# Calculated values of volume per atom, density and maximum zone-centre phonon frequency without LO shift across crystals that contain germanium

Using PET-OMat-S as implemented in UPET, we computed the volume per atom, density and maximum zone-centre phonon frequency without LO shift of 8 crystals that contain germanium. The table below summarizes these values. Unlike the other columns, the mean atomic mass comes from the formula rather than from the calculations.

| crystal | volume per atom (Å³) | mean atomic mass (u) | density (g/cm³) | max. phonon at Γ, no LO shift (cm⁻¹) |
|---|---|---|---|---|
| Al4GeC2 (R3m) | 14.48 | 29.23 | 3.35 | 804.69 |
| TiGeO4 (Cmmm) | 10.26 | 30.75 | 4.98 | 771.60 |
| SiGe3C (R3m) | 18.30 | 51.60 | 4.68 | 627.94 |
| ZrSi5Ge6 (P3m1) | 23.02 | 55.62 | 4.01 | 388.11 |
| Ta3Si4Ge2C5 (Cm) | 13.84 | 61.46 | 7.38 | 857.96 |
| TaSi4Ge5 (Cm) | 22.93 | 65.64 | 4.75 | 454.20 |
| Ag2GePbO4 (P-6m2) | 16.63 | 69.95 | 6.98 | 709.09 |
| Sc2Ge2Te5 (Cm) | 29.53 | 97.02 | 5.46 | 208.40 |

In general, the maximum zone-centre phonon frequency without LO shift is lower where the volume per atom is larger, although the trend is not strict. An exception is Al4GeC2: its volume per atom is larger than that of TiGeO4 (14.48 Å³ against 10.26 Å³), yet its maximum zone-centre phonon frequency without LO shift is higher (804.69 cm⁻¹ against 771.60 cm⁻¹). For the 3 crystals that contain carbon, the mean maximum zone-centre phonon frequency without LO shift comes to 763.53 cm⁻¹, against 506.28 cm⁻¹ for all others. Of all the entries, Ta3Si4Ge2C5 reaches the highest maximum zone-centre phonon frequency without LO shift, 857.96 cm⁻¹, whereas Sc2Ge2Te5 shows the lowest, 208.40 cm⁻¹.